# Calculated change in volume per atom and distance to the site's neighbours for point defects in crystals that contain germanium

Calculations with SevenNet-0 in SevenNet 0.13.0 provide the change in volume per atom and distance to the site's neighbours of the 13 point defects in crystals that contain germanium compiled below.

| crystal | crystal structure | defect | change in volume (%) | mean distance to neighbours (Å) |
|---|---|---|---|---|
| Hf2Ge | I4/mcm | Nb-doped, cell of 24 atoms | −0.8 | 3.1917 |
| SiGe5Sn2 | R3m | 25% Bi | 2.2 | 2.8365 |
| Hf8Al3Ge | P422 | Ga-doped, cell of 24 atoms | −0.4 | 2.8045 |
| Fe3Ge | Cu3Au type | Ga-doped, cell of 32 atoms | 0.0 | 2.5799 |
| SiGe | Iba2 | 12.5% As | 1.1 | 2.5360 |
| Si14GeC | P3m1 | As-doped, cell of 64 atoms | 0.2 | 2.4157 |
| Si2Ge | P-3m1 | P-doped, +1% biaxial strain in the (0001) plane, cell of 24 atoms | −0.5 | 2.3792 |
| SiGe5 | P3m1 | B-doped, cell of 36 atoms | −2.4 | 2.1615 |
| Si11Ge3 | Cm | B-doped, cell of 28 atoms | −2.5 | 2.1385 |
| Mg2GeO4 | spinel | P-doped, cell of 56 atoms | 2.5 | 2.0736 |
| Si3GeC2 | Imm2 | 25% N | 1.9 | 2.0109 |
| ZrHfGe2O8 | I-4m2 | Sb-doped, cell of 36 atoms | 1.9 | 1.8954 |
| MgGeN2 | R3m | O-doped, cell of 64 atoms | 0.2 | 1.8424 |

In this set, distance to the site's neighbours and change in volume per atom do not appear to be related in any clear way.